## Data on elastic constant C44, longitudinal speed of sound, elastic constant C33 and lattice parameter a for crystals of space group R3 that contain oxygen

Covered here: 8 crystals of space group R3 that contain oxygen, each with its elastic constant C44, longitudinal speed of sound, elastic constant C33 and lattice parameter a as calculated by PET-MAD-S 1.6 in UPET.

| crystal | C44 (GPa) | longitudinal speed of sound (km/s) | C33 (GPa) | a (Å) |
|---|---|---|---|---|
| NaLiVBiO6 | 22.2 | 4.3 | 46.39 | 5.268 |
| Na2VBiO6 | 27.1 | 4.9 | 93.11 | 5.334 |
| Li2NbVO6 | 35.5 | 6.3 | 217.18 | 5.034 |
| HfCd2GeO6 | 39.2 | 5.5 | 197.13 | 5.338 |
| Li2NbBiO6 | 94.9 | 6.1 | 235.99 | 5.208 |
| Li2ZrWO6 | 81.8 | 6.1 | 238.04 | 5.153 |
| Cd2SiGeO6 | 39.6 | 6.5 | 260.50 | 5.007 |
| Mg2VBO6 | 47.7 | 8.1 | 249.47 | 4.803 |

Among all entries, HfCd2GeO6 shows the largest lattice parameter a (5.338 Å) and Mg2VBO6 the smallest (4.803 Å). Longitudinal speed of sound and lattice parameter a tend to move in opposite directions here: where the longitudinal speed of sound is higher, the lattice parameter a is usually smaller. Consider HfCd2GeO6 and NaLiVBiO6. Although the longitudinal speed of sound of HfCd2GeO6 is higher (5.5 km/s against 4.3 km/s), its lattice parameter a is larger: 5.338 Å against 5.268 Å. Crystals that contain bismuth, 3 in all, reach a mean lattice parameter a of 5.270 Å. The remaining ones come to 5.067 Å.